### Band gaps of crystals of space group P-43m

Using SCAN as implemented in VASP, we computed the band gaps of 16 crystals of space group P-43m, and the table shows them side by side. The atomic positions and cell shapes were taken from r2SCAN relaxations done beforehand. No calculation is behind the mean atomic mass. The formula of each crystal determines it.

| crystal | band gap (eV) | mean atomic mass (u) |
|---|---|---|
| Al3InN4 | 3.00 | 31.47 |
| Mg3ZnTe4 | 2.30 | 81.09 |
| MgZn3Te4 | 1.70 | 91.36 |
| Cu3AgI4 | 1.42 | 100.76 |
| Ti4PdPt3Sn4 | 0.92 | 113.16 |
| Cu3AgBr4 | 0.73 | 77.27 |
| Si5Sn3 | 0.72 | 62.07 |
| Y4P2Te3 | 0.30 | 88.93 |
| Y4As2Te3 | 0.24 | 98.70 |
| Ge5Sn3 | 0.00 | 89.91 |
| NaLuRhSb | 0.00 | 105.66 |
| Cu3AsS4 | 0.00 | 49.23 |
| Cu3BiS4 | 0.00 | 65.98 |
| Ga4C | 0.00 | 58.18 |
| In4Bi3Sb | 0.00 | 151.00 |
| In4BiSb3 | 0.00 | 129.19 |

MgZn3Te4 and Ge5Sn3 have nearly the same mean atomic mass, 91.36 u and 89.91 u, yet their band gaps differ clearly: 1.70 eV against 0.00 eV. Set against each other, the mean atomic masses and band gaps of these crystals scatter without a clear pattern.